## Results for films with (110) faces that contain copper: surface energy and mean nearest-neighbour distance

For each of 16 films with (110) faces that contain copper, the table lists the surface energy and mean nearest-neighbour distance. These are computed values, obtained with PET-OMat-S as implemented in UPET 0.3.1.

```json
[
  {"crystal": "CuCl(110)", "crystal structure": "zinc blende", "film": "13.1 Å", "surface energy (J/m²)": -0.080, "mean nearest-neighbour distance (Å)": 2.2426},
  {"crystal": "CuInS2(110)", "crystal structure": "I-42d", "film": "9.9 Å", "surface energy (J/m²)": 0.399, "mean nearest-neighbour distance (Å)": 2.3235},
  {"crystal": "Al4CuAu(110)", "crystal structure": "Cmme", "film": "4.4 Å", "surface energy (J/m²)": 0.870, "mean nearest-neighbour distance (Å)": 2.5541},
  {"crystal": "ZnCu(110)", "crystal structure": "CsCl type", "film": "10.3 Å", "surface energy (J/m²)": 1.120, "mean nearest-neighbour distance (Å)": 2.5499},
  {"crystal": "AlCu(110)", "crystal structure": "P4/mmm", "film": "3.9 Å", "surface energy (J/m²)": 1.195, "mean nearest-neighbour distance (Å)": 2.6053},
  {"crystal": "NiCuSi(110)", "crystal structure": "half-Heusler", "film": "5.7 Å", "surface energy (J/m²)": 1.363, "mean nearest-neighbour distance (Å)": 2.3073},
  {"crystal": "AlCo2Cu2(110)", "crystal structure": "Imm2", "film": "6.2 Å", "surface energy (J/m²)": 1.537, "mean nearest-neighbour distance (Å)": 2.4514},
  {"crystal": "CoCu3(110)", "crystal structure": "Pmmm", "film": "6.1 Å", "surface energy (J/m²)": 1.574, "mean nearest-neighbour distance (Å)": 2.4571},
  {"crystal": "NiCu3(110)", "crystal structure": "Pmmm", "film": "6.1 Å", "surface energy (J/m²)": 1.599, "mean nearest-neighbour distance (Å)": 2.4898},
  {"crystal": "MgFeCuMo(110)", "crystal structure": "P4mm", "film": "5.6 Å", "surface energy (J/m²)": 1.617, "mean nearest-neighbour distance (Å)": 2.5551},
  {"crystal": "Zr2Cu(110)", "crystal structure": "C2/m", "film": "9.0 Å", "surface energy (J/m²)": 1.623, "mean nearest-neighbour distance (Å)": 2.6719},
  {"crystal": "Cu(110)", "crystal structure": "fcc", "film": "6.3 Å", "surface energy (J/m²)": 1.709, "mean nearest-neighbour distance (Å)": 2.4842},
  {"crystal": "AlCoCu(110)", "crystal structure": "I4mm", "film": "6.0 Å", "surface energy (J/m²)": 1.739, "mean nearest-neighbour distance (Å)": 2.4310},
  {"crystal": "TiCu2AgW(110)", "crystal structure": "I4mm", "film": "5.7 Å", "surface energy (J/m²)": 1.756, "mean nearest-neighbour distance (Å)": 2.6279},
  {"crystal": "NiCuIrRu(110)", "crystal structure": "Pmm2", "film": "4.4 Å", "surface energy (J/m²)": 1.983, "mean nearest-neighbour distance (Å)": 2.5246},
  {"crystal": "NiCu(110)", "crystal structure": "C2/m", "film": "7.2 Å", "surface energy (J/m²)": 2.216, "mean nearest-neighbour distance (Å)": 2.4034}
]
```

No crystal in the table exceeds the mean nearest-neighbour distance of Zr2Cu(110), which is 2.6719 Å, and none falls below that of CuCl(110), which is 2.2426 Å. The surface energy does not follow the mean nearest-neighbour distance in any clear way here. Compare CuInS2(110) and NiCuSi(110). Their mean nearest-neighbour distance is close (2.3235 Å against 2.3073 Å), their surface energy is not (0.399 J/m² against 1.363 J/m²).